For 8 crystals of space group P-4m2, the density, band gap and mean nearest-neighbour distance were calculated with revPBE, using VASP. The results are collected in the table that follows. The mean atomic mass in the table is not a result of the calculations. It follows directly from the chemical formula.

```
crystal      mean atomic mass (u)  density (g/cm³)  band gap (eV)  mean nearest-neighbour distance (Å)
NbAlO4                         31            4.891            2.0                                1.928
ScNbO4                         34            4.975            1.8                                2.032
Si7Ge                          34            2.648            0.6                                2.387
Al2SbAs                        63            3.822            0.7                                2.574
TiNbAl4Cu2                     47            5.033            0.0                                2.701
TiNbAl4Ru2                     56            6.130            0.0                                2.720
TiNbAl4CuRu                    52            5.538            0.0                                2.743
Ca2MgGe2Pb                     76            4.242            0.0                                3.066
```

The spread in mean nearest-neighbour distance is bounded by NbAlO4, at 1.928 Å, and Ca2MgGe2Pb, at 3.066 Å. A larger mean nearest-neighbour distance usually goes along with a smaller band gap, although the pattern is not strict. The trend fails for Al2SbAs against Si7Ge: Al2SbAs leads in mean nearest-neighbour distance (2.574 Å against 2.387 Å), but its band gap is larger (0.7 eV against 0.6 eV).